This table gives densities of states near the Fermi level for 12 crystals that contain ruthenium. The values are not measured. They were calculated with TPSS, using VASP 6.6.1. All structures had first been relaxed with r2SCAN. The properties were then calculated with another method. The mean atomic mass in the table is not a result of the calculations. It follows directly from the chemical formula.

```
crystal,DOS within 0.2 eV of the Fermi level (states/eV per atom),mean atomic mass (u)
TaRu (CsCl type),1.492,141
TaNbRu6 (P4/mmm),1.148,110
RuMo (P-3m1),1.035,99
TaRu (P4/mmm),0.995,141
TiTaRu2 (P4/mmm),0.765,108
PtRu2W (Amm2),0.765,145
NbRuN (P4/nmm),0.662,69
RuO2 (rutile),0.536,44
ZrRuSi (P-62m),0.457,73
Al4Ni2IrRu (Pmm2),0.433,65
CoNiRuSi6 (I4mm),0.363,43
Nb2RuN3 (P-3m1),0.348,55
```

The highest density of states near the Fermi level in the table belongs to TaRu (CsCl type) (1.492 states/eV per atom), and the lowest to Nb2RuN3 (0.348 states/eV per atom). In general, the mean atomic mass is higher where the density of states near the Fermi level is higher, although there are exceptions.

Compare TaNbRu6 and PtRu2W. TaNbRu6 has the higher density of states near the Fermi level, 1.148 states/eV per atom against 0.765 states/eV per atom. Its mean atomic mass, however, is lower: 110 u against 145 u. For the 4 crystals that contain tantalum, the mean density of states near the Fermi level is 1.100 states/eV per atom, compared with 0.575 states/eV per atom for the others.